Table of density of states near the Fermi level, volume per atom and lattice parameter c for crystals of the NiAs type

Listed here are the density of states near the Fermi level, volume per atom and lattice parameter c of 16 crystals of the NiAs type. All values were obtained from WC calculations run in SIESTA.

```
crystal  DOS within 0.2 eV of the Fermi level (states/eV per atom)  volume per atom (Å³)  c (Å)
SiC                                                           0.12                  8.51   4.77
ZnSe                                                          0.12                 18.83   6.08
BP                                                            0.26                 10.29   5.04
ZrN                                                           0.27                 11.92   5.47
TaAs                                                          0.30                 17.18   7.02
SiGe                                                          0.36                 18.15   5.79
RhSn                                                          0.38                 19.25   5.71
CuBi                                                          0.41                 21.32   5.07
MnBi                                                          0.47                 22.47   5.71
GeSn                                                          0.47                 24.54   6.85
SnPb                                                          0.52                 31.66   7.23
InBi                                                          0.59                 30.51   8.02
NiTe                                                          0.64                 18.23   5.24
RhBi                                                          0.65                 21.30   5.66
NiSe                                                          0.67                 15.22   5.20
CoSe                                                          1.04                 14.53   5.20
```

- In terms of lattice parameter c, InBi comes out on top with 8.02 Å, and SiC at the bottom with 4.77 Å.
- Where a crystal has a larger volume per atom than another, its lattice parameter c is in most cases larger as well.
- An exception is found for CuBi and TaAs: CuBi has the larger volume per atom of the two (21.32 Å³ against 17.18 Å³), yet its lattice parameter c is smaller (5.07 Å against 7.02 Å).
- Averaged over the 3 crystals that contain tin, the lattice parameter c comes to 6.60 Å, while the other crystals give a mean of 5.71 Å.